**The lattice parameter c and effective hole mass of crystals of space group R-3c that contain oxygen**

The table below lists the lattice parameter c and effective hole mass of 9 crystals of space group R-3c that contain oxygen, all of which were calculated with LDA in VASP.

```
crystal   c (Å)  hole mass (mₑ)
Ga2O3     13.33            1.35
LaLuO3    14.06            0.92
NbCuO3    14.18            2.46
Sr3W2O9   13.27            2.32
ScAlO3    12.28            0.92
Sr3Te2O9  13.42            1.35
Ba3W2O9   13.69            3.28
Sr3Mo2O9  13.19            2.69
LaScO3    13.59            0.81
```

The lattice parameter c does not follow the effective hole mass in any obvious pattern across this set of crystals. The two ends of the range of lattice parameter c are NbCuO3, with the largest lattice parameter c of 14.18 Å, and ScAlO3, with the smallest lattice parameter c of 12.28 Å.